**Density and mean nearest-neighbour distance, computed for crystals of space group R3m**

Below you'll find the density and mean nearest-neighbour distance of 15 crystals of space group R3m. Everything was calculated in SevenNet 0.13.0 at the SevenNet-0 level. The mean atomic mass is fixed by the formula alone and isn't an output of the calculations.

```
crystal    density (g/cm³)  mean atomic mass (u)  mean nearest-neighbour distance (Å)
Si7Sn                 3.00                 39.41                                 2.38
Al3In2P4N             3.62                 44.85                                 2.29
Sc2O3                 3.64                 27.58                                 2.07
RbLaAsCl              4.05                 83.69                                 3.12
Si3Ge5                4.19                 55.93                                 2.42
Ca3BiPO8              4.37                 37.55                                 1.89
CuSbS2                4.46                 62.36                                 2.42
LiZn5O3F5             4.72                 34.06                                 2.01
SiGe2Sn               4.75                 73.01                                 2.50
Zn2Cd3Se5             5.24                 86.28                                 2.58
ZnAlInO4              5.52                 38.74                                 1.97
AlAuAsCl              5.60                 83.58                                 2.34
ZnSnTeSe              5.70                 97.67                                 2.73
GaInBi2               6.78                150.63                                 2.86
TaWCN                14.72                 97.70                                 2.18
```

The range of density runs from 3.00 g/cm³ for Si7Sn up to 14.72 g/cm³ for TaWCN. Roughly speaking, crystals with a higher mean atomic mass tend to have a higher density too. One exception is RbLaAsCl against ZnAlInO4: RbLaAsCl has the higher mean atomic mass (83.69 u versus 38.74 u), but its density is lower, 4.05 g/cm³ versus 5.52 g/cm³. For RbLaAsCl, the heavier atoms would point to a higher density, but they are spread out more, 34.3 Å³ per atom versus 11.7 Å³ for ZnAlInO4. With density being mean atomic mass over volume per atom, that makes RbLaAsCl the less dense one. ZnSnTeSe and TaWCN have nearly the same mean atomic mass, 97.67 u and 97.70 u, but their density differs clearly: 5.70 g/cm³ against 14.72 g/cm³.